Calculated elastic constant C33, lattice parameter a and longitudinal speed of sound of crystals of space group I4/mcm

We calculated the elastic constant C33, lattice parameter a and longitudinal speed of sound of 7 crystals of space group I4/mcm with PBEsol. The calculations used GPAW. The table gives the results. Unlike the other columns, the mean atomic mass needs no calculation. The formula gives it.

| crystal | C33 (GPa) | mean atomic mass (u) | a (Å) | longitudinal speed of sound (km/s) |
|---|---|---|---|---|
| CuIr2 | 437.6 | 149.3 | 6.113 | 4.367 |
| NaGaS2 | 133.1 | 39.2 | 7.182 | 4.286 |
| AlTlSe2 | 97.2 | 97.3 | 7.981 | 2.970 |
| GaTlSe2 | 92.3 | 108.0 | 7.946 | 2.792 |
| KInSe2 | 76.7 | 78.0 | 8.001 | 2.999 |
| CsInSe2 | 73.7 | 101.4 | 8.531 | 2.637 |
| InTe | 63.6 | 121.2 | 8.303 | 2.718 |

CuIr2 has the highest elastic constant C33, 437.6 GPa. InTe has the lowest elastic constant C33, 63.6 GPa. Crystals with a higher elastic constant C33 tend to have a smaller lattice parameter a. AlTlSe2 and GaTlSe2 go against this trend. The elastic constant C33 of AlTlSe2 is higher (97.2 GPa against 92.3 GPa). Yet its lattice parameter a is larger: 7.981 Å against 7.946 Å. On average, the elastic constant C33 is 85.0 GPa for the 4 crystals that contain selenium. For the rest, it is 211.4 GPa.